Below are 14 point defects in crystals that contain silicon. Their maximum shift of a host atom, defect formation energy and outward shift of the neighbours come from PBEsol calculations carried out in GPAW.

```
crystal	crystal structure	defect	max. shift of a host atom (Å)	defect formation energy (eV)	mean outward shift of neighbours (Å)
Ge2SiN4	spinel	Si-on-Ge antisite, cell of 28 atoms	0.07	-2.311	-0.066
W2MoSi6	C222	Mo-on-W antisite, cell of 36 atoms	0.01	-0.589	-0.004
WMoSi3Ge	P4mm	Mo-on-W antisite, cell of 24 atoms	0.00	-0.485	-0.003
Si4Ge2SnC3	P3m1	Ge-on-C antisite (site 2 of 3), cell of 30 atoms	0.52	-0.361	0.332
SiGe	Pmna	Si-on-Ge antisite, −3% biaxial strain in the (001) plane, cell of 32 atoms	0.04	-0.100	-0.040
TaSi5Ge6	P-4m2	Si-on-Ge antisite (site 1 of 3), cell of 24 atoms	0.38	-0.082	-0.045
Si4Ge5Sn	Cm	Si-on-Ge antisite (site 3 of 5), cell of 30 atoms	0.04	-0.010	-0.040
VNiSi	half-Heusler	V vacancy, cell of 23 atoms	0.07	0.335	0.067
Si3Ge2C	Imm2	C vacancy, cell of 29 atoms	0.58	0.488	-0.110
CrSiTe3	–	Si-on-Cr antisite, sheet, cell of 30 atoms	0.05	0.595	0.037
Si2Ge	P3m1	Ge vacancy (site 2 of 2), cell of 23 atoms	2.03	2.527	-0.614
Si7Ge	P3m1	Si vacancy (site 3 of 7), cell of 31 atoms	0.67	2.533	0.370
SiGe2	I4_1/amd	Si vacancy, cell of 29 atoms	0.39	2.643	-0.391
Si3Ge3N8	P31c	Si vacancy, cell of 27 atoms	0.31	11.855	0.109
```

In this table, the maximum shift of a host atom and the outward shift of the neighbours show no clear relation. The Si vacancy in Si7Ge has the largest outward shift of the neighbours in the table, 0.370 Å, and the Ge vacancy in Si2Ge the smallest, -0.614 Å.

All defects here carry no charge. Their energies assume that atoms are exchanged with the pure elements.